Below are 6 crystals of space group P4/mmm that contain platinum. For each, the table gives maximum zone-centre phonon frequency without LO shift, density of states near the Fermi level and longitudinal speed of sound, calculated with r2SCAN in the unnamed plane-wave code.

| crystal | max. phonon at Γ, no LO shift (cm⁻¹) | DOS within 0.2 eV of the Fermi level (states/eV per atom) | longitudinal speed of sound (km/s) |
|---|---|---|---|
| Ta2PtW | 189.0 | 0.7 | 4.52 |
| Cu2PtW | 198.1 | 1.0 | 4.17 |
| PtWMo2 | 232.5 | 0.7 | 5.45 |
| TaAlPt2 | 310.6 | 0.6 | 4.40 |
| Mn4Co3Pt | 313.3 | 0.7 | 5.79 |
| Al5Co4Pt | 422.9 | 0.3 | 6.77 |

At the top of the range is Al5Co4Pt, with the highest longitudinal speed of sound: 6.77 km/s. At the bottom is Cu2PtW, with 4.17 km/s. As a rule, a higher maximum zone-centre phonon frequency without LO shift goes with a higher longitudinal speed of sound. Some crystals may not follow it. One exception is Cu2PtW compared with Ta2PtW. The maximum zone-centre phonon frequency without LO shift of Cu2PtW is higher (198.1 cm⁻¹ against 189.0 cm⁻¹). Its longitudinal speed of sound, 4.17 km/s, is still lower than the 4.52 km/s of Ta2PtW. TaAlPt2 and Mn4Co3Pt have nearly the same maximum zone-centre phonon frequency without LO shift, 310.6 cm⁻¹ and 313.3 cm⁻¹. Their longitudinal speed of sound differs clearly: 4.40 km/s against 5.79 km/s.